For this table we took 11 crystals that contain palladium and ran LDA calculations in FLEUR MaX-R8.1 to get their densities of states near the Fermi level. The geometries came from an earlier relaxation with PBEsol. Mean atomic mass was taken straight from the formula rather than from the calculations.

```
crystal       structure  DOS within 0.2 eV of the Fermi level (states/eV per atom)  mean atomic mass (u)
FeCoPdRh           Pmmm                                                        1.2                  81.0
TiAlPd2         Heusler                                                        0.9                  71.9
Fe2CoPd            Cmmm                                                        0.8                  69.3
Ti3PdSi4             Pm                                                        0.7                  45.3
Ca2MgZnPd          Imm2                                                        0.6                  55.3
Pd2Si      antifluorite                                                        0.6                  80.3
SrPd2       cubic Laves                                                        0.5                 100.2
Y2CdPdSn4        P4/mmm                                                        0.5                 108.9
Ag7Pd              Pmm2                                                        0.3                 107.7
Co2PdSi6          P-3m1                                                        0.3                  43.6
Ag2PdH4          I4/mmm                                                        0.1                  46.6
```

The highest density of states near the Fermi level in the table belonged to FeCoPdRh (1.2 states/eV per atom), and the lowest density of states near the Fermi level belonged to Ag2PdH4 (0.1 states/eV per atom). The densities of states near the Fermi level and mean atomic masses in the table did not line up in any clear way.